**Worked example: band gaps of crystals of space group Pm-3m that contain tellurium**

In this example, 6 crystals of space group Pm-3m that contain tellurium are compared. Their band gaps were calculated with PBE, using CP2K. The structures were not relaxed in these calculations. They had already been relaxed with PBEsol. The mean atomic mass in the table is not a result of the calculations. It follows directly from the formula.

```
crystal   mean atomic mass (u)  band gap (eV)
K3TeH                    49.18            3.0
K3TeF                    52.78            2.7
Mn4Te3Se                 85.19            0.3
Li3SbTe4                 81.62            0.0
Li3TaTe4                 89.02            0.0
Li3VTe4                  72.77            0.0
```

In general, the band gap tends to be smaller where the mean atomic mass is higher. This is a tendency, not a strict rule. Not all crystals follow the trend, as Mn4Te3Se and Li3VTe4 show. The mean atomic mass is higher for Mn4Te3Se (85.19 u versus 72.77 u), but the band gap of Mn4Te3Se, 0.3 eV, is larger than that of Li3VTe4, 0.0 eV. A mean band gap of 0.0 eV is found for the 3 crystals that contain lithium, and one of 2.0 eV for all the others.

A band gap from PBE is usually smaller than the measured band gap of the same crystal.